Here are the densities of states near the Fermi level of 9 crystals with the cubic Laves structure, as obtained from vdW-DF-C09 calculations with SIESTA. Before these calculations, the structures had been relaxed with PBEsol. Unlike the other columns, the mean atomic mass comes from the formula, not from the calculations.

```
crystal  DOS within 0.2 eV of the Fermi level (states/eV per atom)  mean atomic mass (u)
TiNi2                                                          1.3                  55.1
ScCo2                                                          1.2                  54.3
ScFe2                                                          0.7                  52.2
ScNi2                                                          0.7                  54.1
ScIr2                                                          0.6                 143.1
ScAl2                                                          0.6                  33.0
TiMo2                                                          0.6                  79.9
TiCr2                                                          0.5                  50.6
TiW2                                                           0.4                 138.5
```

TiW2 sits at the low end with a density of states near the Fermi level of 0.4 states/eV per atom, and TiNi2 at the high end with 1.3 states/eV per atom. I could not find a consistent link between the mean atomic mass and the density of states near the Fermi level in these data. Along TiCr2 0.5 states/eV per atom, TiMo2 0.6 states/eV per atom, TiW2 0.4 states/eV per atom, with a single element swapped down the group, the density of states near the Fermi level does not change steadily in either direction. A close match in mean atomic mass does not mean a close density of states near the Fermi level. ScCo2 and ScNi2 have 54.3 u and 54.1 u, but 1.2 states/eV per atom and 0.7 states/eV per atom.